We used CP2K with PBE to calculate the formation energy, volume per atom and density of states near the Fermi level of 16 crystals that contain hafnium, and the table summarizes what came out.

```
crystal     structure  formation energy (eV/atom)  volume per atom (Å³)  DOS within 0.2 eV of the Fermi level (states/eV per atom)
Hf3Nb2N5         R-3m                     -1.5488                  11.2                                                       0.34
Hf3VCN3          Amm2                     -1.5303                  11.2                                                       0.31
Hf4RuN5        I4/mmm                     -1.4608                  11.3                                                       0.33
Zr2HfTiSi4         Pm                     -0.8687                  17.0                                                       0.28
HfMo2N3          Immm                     -0.7360                  10.9                                                       0.46
HfTi2MoC4        P2/m                     -0.7251                  10.7                                                       0.38
HfMoCN           P3m1                     -0.6839                  11.2                                                       0.36
HfSnS4           R-3m                     -0.6790                  22.4                                                       0.56
HfTiSiGe         Pmm2                     -0.4475                  17.1                                                       0.51
Hf2AlGa          Cmmm                     -0.4339                  18.7                                                       0.68
HfTi2V2Si3         Pm                     -0.3897                  15.0                                                       0.80
ZrHfCo4Ge4       Cmmm                     -0.3705                  14.7                                                       0.66
HfTaCo4Ge4       Cmmm                     -0.1563                  14.3                                                       0.60
Zr4Hf3Ge         Pmm2                     -0.1012                  22.1                                                       0.99
Zr4Hf3Si         Pmm2                     -0.0881                  21.8                                                       1.04
Hf5Cd           P-62m                      0.0511                  22.3                                                       0.80
```

There is a general tendency for the formation energy to be higher where the volume per atom is larger. HfSnS4 and HfTaCo4Ge4 run against this tendency. Although the volume per atom of HfSnS4 is larger, 22.4 Å³ as against 14.3 Å³, its formation energy (-0.6790 eV/atom) is lower than that of HfTaCo4Ge4 (-0.1563 eV/atom).

The same holds for Hf3Nb2N5 relative to HfTi2MoC4, where the volume per atom is larger for Hf3Nb2N5 (11.2 Å³ versus 10.7 Å³) while the formation energy is lower for Hf3Nb2N5, at -1.5488 eV/atom against -0.7251 eV/atom. For the 5 crystals that contain nitrogen, the mean volume per atom comes to 11.2 Å³, and for the rest it comes to 17.8 Å³. A similar volume per atom, 11.3 Å³ for Hf4RuN5 and 11.2 Å³ for HfMoCN, does not mean a similar formation energy here: the values are -1.4608 eV/atom and -0.6839 eV/atom. The volume per atom is largest for HfSnS4 (22.4 Å³) and smallest for HfTi2MoC4 (10.7 Å³).